## Calculated mean nearest-neighbour distance, effective electron mass and formation energy for crystals that contain silicon

This memo covers 6 crystals that contain silicon. For each one the table gives mean nearest-neighbour distance, effective electron mass and formation energy, as calculated with AM05 in Quantum ESPRESSO.

| crystal | structure | mean nearest-neighbour distance (Å) | electron mass (mₑ) | formation energy (eV/atom) |
|---|---|---|---|---|
| HfSi5N8 | F-43m | 1.86 | 0.485 | -1.005 |
| Si5GeN8 | F-43m | 1.84 | 0.410 | -0.922 |
| ZnSiN2 | P3m1 | 1.78 | 0.230 | -0.506 |
| TiSiC2 | P6_3mc | 1.93 | 0.679 | -0.069 |
| HfSiC2 | P6_3mc | 1.97 | 0.489 | 0.005 |
| ZrSiC2 | P6_3mc | 1.97 | 0.452 | 0.042 |

In most cases a larger mean nearest-neighbour distance goes along with a higher formation energy. HfSi5N8 and ZnSiN2 are a case where it does not hold. HfSi5N8 has 1.86 Å for mean nearest-neighbour distance and ZnSiN2 has 1.78 Å, yet the formation energy of HfSi5N8 is lower, at -1.005 eV/atom against -0.506 eV/atom.